We calculated the mean nearest-neighbour distance and maximum atomic spin moment for 10 crystals that contain oxygen with r2SCAN+rVV10 in the unnamed plane-wave code, and the results are listed below. The mean atomic mass only depends on which atoms are in the formula, so it is not part of the calculated results.

| crystal | structure | mean nearest-neighbour distance (Å) | max. spin moment of an atom (μB) | mean atomic mass (u) |
|---|---|---|---|---|
| Li4VCO6 | C2 | 1.6566 | 0.709 | 15.56 |
| SrVO3 | cubic perovskite | 2.0737 | 0.869 | 37.31 |
| NiAsO4 | I4_1md | 1.8142 | 0.996 | 32.94 |
| BaNi3O4 | Cmmm | 1.9669 | 1.198 | 47.18 |
| VClO | Pmmn | 2.0942 | 1.522 | 34.13 |
| Zn2NiO3 | P-3m1 | 2.1068 | 1.630 | 39.57 |
| TiZn2Ni2SiO8 | Imm2 | 1.8254 | 1.633 | 32.29 |
| Ni3SO6 | R3 | 1.7799 | 1.635 | 30.41 |
| FeH2O2 | P-3m1 | 1.1975 | 3.488 | 17.97 |
| Ga2Fe2O5 | P-3m1 | 1.9325 | 3.666 | 36.79 |

- The maximum atomic spin moment runs from 0.709 μB for Li4VCO6 up to 3.666 μB for Ga2Fe2O5.
- If you compare the maximum atomic spin moment with the mean nearest-neighbour distance, no clear pattern shows up in this table.
- Averaged over the 3 crystals that contain vanadium, the maximum atomic spin moment is 1.033 μB. Over all the others, it is 2.035 μB.